# Calculated lattice parameters a of crystals with the rock-salt structure

We calculated the lattice parameters a of 12 crystals with the rock-salt structure. The method was r2SCAN+rVV10, and the program was VASP. The results are in the table. No calculation was needed for the mean atomic mass. The formula fixed it.

<table>
<tr><th>crystal</th><th>a (Å)</th><th>mean atomic mass (u)</th></tr>
<tr><td>BaTe</td><td>7.05</td><td>132</td></tr>
<tr><td>CdSe</td><td>5.67</td><td>96</td></tr>
<tr><td>NaCl</td><td>5.57</td><td>29</td></tr>
<tr><td>BaO</td><td>5.56</td><td>77</td></tr>
<tr><td>AgCl</td><td>5.50</td><td>72</td></tr>
<tr><td>NdN</td><td>5.10</td><td>79</td></tr>
<tr><td>CuS</td><td>4.84</td><td>48</td></tr>
<tr><td>NbC</td><td>4.47</td><td>52</td></tr>
<tr><td>TaN</td><td>4.40</td><td>97</td></tr>
<tr><td>MgO</td><td>4.18</td><td>20</td></tr>
<tr><td>LiH</td><td>3.99</td><td>4</td></tr>
<tr><td>LiF</td><td>3.97</td><td>13</td></tr>
</table>

We saw a tendency in the table. Where the lattice parameter a was larger, the mean atomic mass was mostly higher too. An exception appeared with NaCl. Its lattice parameter a of 5.57 Å exceeded the 4.40 Å of TaN. Its mean atomic mass of 29 u was nonetheless lower than that of TaN, which was 97 u. The lattice parameter a ranged from 3.97 Å for LiF to 7.05 Å for BaTe.